Formation energy and effective hole mass for a set of crystals that contain indium

Calculations with PBEsol in SIESTA give the formation energy and effective hole mass of the 10 crystals that contain indium listed here.

```
crystal      structure  formation energy (eV/atom)  hole mass (mₑ)
GaIn2P3          I-4m2                     -0.2392            0.16
Al2In3As2P3         Cm                     -0.3223            0.17
Al4GaInAs6        P3m1                     -0.3677            0.24
Ga2InN3         C222_1                     -0.5210            0.25
Sc4InN5           Immm                     -1.8824            0.45
Sc3GaIn3N7         R3m                     -1.0573            0.48
YAlInN3           P3m1                     -1.0555            0.65
GaInBi2O6        P-6m2                     -1.4465            1.29
GaInO3        P6_3/mmc                     -1.8185            1.53
In2O3             R-3c                     -1.6542            1.60
```

Among these crystals, the formation energy is highest for GaIn2P3 and lowest for Sc4InN5, at -0.2392 eV/atom and -1.8824 eV/atom respectively. On the whole, the crystals whose effective hole mass is larger are those whose formation energy is lower. GaInBi2O6 and Sc4InN5 go against this tendency. The effective hole mass of GaInBi2O6 is larger (1.29 mₑ against 0.45 mₑ), while its formation energy is higher: -1.4465 eV/atom against -1.8824 eV/atom.